The following table holds results for 8 point defects in crystals that contain tin, namely their maximum gap near the Fermi level and maximum atomic spin moment. These were computed with WC in GPAW. Before these calculations, the structures had been relaxed with a different method, PBEsol.

| crystal | crystal structure | defect | max. gap near the Fermi level (eV) | max. spin moment of an atom (μB) |
|---|---|---|---|---|
| Si5SnC6 | P3m1 | Si vacancy (site 3 of 5), cell of 47 atoms | 0.5 | 0.063 |
| Sn3Se5S | – | Sb-doped, sheet, cell of 27 atoms | 0.2 | 0.131 |
| SnPS3 | – | 25% Tl, sheet | 1.4 | 0.144 |
| Al2Cd3SnO8 | Cm | Cd vacancy (site 2 of 3), cell of 27 atoms | 0.9 | 0.174 |
| SnF2 | P4_12_12 | 25% In | 1.5 | 0.292 |
| Mg2GeSnN4 | Pc | 25% Cu | 0.7 | 0.466 |
| SnS2 | I4_1/amd | Fe-doped, cell of 24 atoms | 0.3 | 1.642 |
| Cu2ZnSnS4 | I-4 | Cr-doped, cell of 32 atoms | 0.3 | 2.017 |

Knowing the maximum atomic spin moment of a crystal in this set says little about its maximum gap near the Fermi level.